# Sheets that contain bismuth: minimum direct gap and mean nearest-neighbour distance

For 16 sheets that contain bismuth I calculated the minimum direct gap and mean nearest-neighbour distance with PBE, using CP2K, and collected the results below.

```
crystal        minimum direct gap (eV)  mean nearest-neighbour distance (Å)
GeBiSbTe4                        0.529                                 3.03
GaGeBiSe4                        0.642                                 2.64
BiPTe2Se                         0.780                                 2.89
GeBi2Te3Se                       0.848                                 3.00
Ge2BiSbS5                        0.858                                 2.73
InBiTe2Se                        0.900                                 2.99
BiAsTe2Se                        0.951                                 2.94
BiSb3Se6                         0.955                                 2.83
Bi4Sb2Te9                        0.972                                 3.10
Bi2Sb2Te5Se                      1.009                                 2.98
BiSbSe3                          1.075                                 2.84
Bi2Sb2Te2SeS3                    1.229                                 2.79
GaIn2Bi3S9                       1.504                                 2.61
LuBiI6                           2.911                                 3.02
YBiI6                            2.914                                 3.06
BiClO                            3.054                                 2.61
```

Within this table, knowing the minimum direct gap doesn't help much in guessing the mean nearest-neighbour distance. Of all the crystals here, GeBiSbTe4 has the smallest minimum direct gap, 0.529 eV, and BiClO the largest, 3.054 eV. Mean minimum direct gap: 0.932 eV for the 9 crystals that contain selenium, 1.820 eV for all others.